## Crystals that contain nitrogen: density, mean nearest-neighbour distance, minimum optical phonon frequency and maximum zone-centre phonon frequency without LO shift

The table below lists the density, mean nearest-neighbour distance, minimum optical phonon frequency and maximum zone-centre phonon frequency without LO shift of 9 crystals that contain nitrogen. All values were calculated with HSE06 in the unnamed plane-wave code.

```
crystal    structure  density (g/cm³)  mean nearest-neighbour distance (Å)  min. optical phonon at Γ (cm⁻¹)  max. phonon at Γ, no LO shift (cm⁻¹)
LuTaN2      P6_3/mmc           13.829                               2.2458                            88.77                                695.83
Ti2N          rutile            5.034                               2.0556                            72.26                                661.38
Zr2N2O        I4/mmm            4.271                               2.0339                           176.15                                758.20
Y2C3N6          C2/m            3.528                               1.4197                           109.69                               2127.03
Y3MgN          Pm-3m            4.358                               2.6422                           115.03                                314.58
MgSn3C4N8       R-3m            3.774                               1.5282                          -168.33                               1965.24
HfIn3N4        Pm-3m            9.490                               2.3309                           105.41                                490.22
Ti2N        I4_1/amd            4.910                               2.0293                           226.60                                656.02
Al2In2P3N       Pmm2            4.078                               2.2083                            71.17                                649.45
```

Looking down the table, you will see that a higher density mostly comes with a larger mean nearest-neighbour distance, although not in every case. A case that breaks the pattern is Al2In2P3N. Its mean nearest-neighbour distance of 2.2083 Å is larger than the 2.0293 Å of Ti2N (I4_1/amd), and yet its density, at 4.078 g/cm³, is lower than the 4.910 g/cm³ of Ti2N (I4_1/amd). There is also an exception in Y3MgN relative to LuTaN2. Its mean nearest-neighbour distance of 2.6422 Å is larger than the 2.2458 Å of LuTaN2, but its density of 4.358 g/cm³ is lower than LuTaN2's 13.829 g/cm³. The highest density in the table belongs to LuTaN2, at 13.829 g/cm³. At the other end, Y2C3N6 has the lowest density, at 3.528 g/cm³. LuTaN2 and Al2In2P3N are almost equal in mean nearest-neighbour distance, at 2.2458 Å and 2.2083 Å. In density they are clearly apart, at 13.829 g/cm³ and 4.078 g/cm³.

The phonon frequencies below follow the usual convention, with imaginary values printed as negative numbers. Their presence means this form of the structure is not stable.